### Table of volume per atom and Fermi velocity for crystals with the fluorite structure

Listed are 10 crystals with the fluorite structure with their volume per atom and Fermi velocity, each calculated with r2SCAN in GPAW.

```
crystal  volume per atom (Å³)  mean Fermi velocity (×10⁵ m/s)
ZrBr2                   25.35                            1.39
ScCl2                   21.37                            1.17
TaAl2                   20.29                            3.80
TiAl2                   19.83                            4.46
ZnGa2                   17.96                           13.36
MoSi2                   16.57                            4.55
MnSi2                   14.17                            5.96
CoSi2                   12.63                            7.89
PtO2                    10.46                            5.03
IrO2                     9.86                            4.69
```

At the extremes of volume per atom stand ZrBr2 with 25.35 Å³ and IrO2 with 9.86 Å³. Crystals with a larger volume per atom tend to have a lower Fermi velocity. A counterexample is ZnGa2, whose volume per atom of 17.96 Å³ is larger than the 9.86 Å³ of IrO2, while its Fermi velocity, 13.36 ×10⁵ m/s, is higher than the 4.69 ×10⁵ m/s found for IrO2.